In this example we look at 18 films that contain manganese. For each of them the table gives the density of states near the Fermi level, maximum atomic spin moment and work function, all calculated with LDA using VASP. Before these calculations, the crystal structures had already been relaxed with a different method, PBEsol.

```
crystal         crystal structure    film  DOS within 0.2 eV of the Fermi level (states/eV per atom)  max. spin moment of an atom (μB)  work function (eV)
MnB(001)                     Pnma   8.1 Å                                                        0.8                              1.97               5.110
MnAlCo2(110)              Heusler   9.9 Å                                                        1.0                              2.82               5.017
Mn2CoNi(110)               P4/mmm   8.1 Å                                                        1.2                              3.30               4.993
MnSe(10-10)             NiAs type   6.5 Å                                                        0.8                              3.54               4.977
MnRh2Sn(110)              Heusler   8.8 Å                                                        0.6                              3.77               4.873
MnPd(110)               CsCl type  17.4 Å                                                        0.6                              3.92               4.846
MnAl2Fe(110)               P4/mmm   8.1 Å                                                        1.0                              2.62               4.813
MnFeTe2(10-10)              P-3m1   3.5 Å                                                        1.4                              3.48               4.768
MnGaNi2(100)               I4/mmm   5.6 Å                                                        0.7                              3.70               4.740
MnCdCoSi(110)                P4mm   7.8 Å                                                        0.8                              2.85               4.739
MnGe(001)                   P2_13   4.7 Å                                                        0.8                              2.65               4.659
MnSi(001)                   P2_13   4.5 Å                                                        0.7                              2.54               4.638
MnSn2(101)                 I4/mcm   6.2 Å                                                        0.8                              2.51               4.487
MnBi(11-20)             NiAs type   6.3 Å                                                        0.7                              3.55               4.415
MnCoSi(100)                  Pnma  11.2 Å                                                        0.9                              3.23               4.381
BaMn2Sb2(101)              I4/mmm   4.2 Å                                                        1.0                              3.12               4.293
LaMnSi2(001)                 Cmcm  10.0 Å                                                        0.7                              2.53               3.913
CaMnSi(100)                P4/nmm   3.9 Å                                                        0.9                              2.68               3.029
```

If we compare the density of states near the Fermi level with the maximum atomic spin moment, no clear pattern appears in these data. Reading down the column, we find that the maximum atomic spin moment is largest for MnPd(110), at 3.92 μB, and smallest for MnB(001), at 1.97 μB.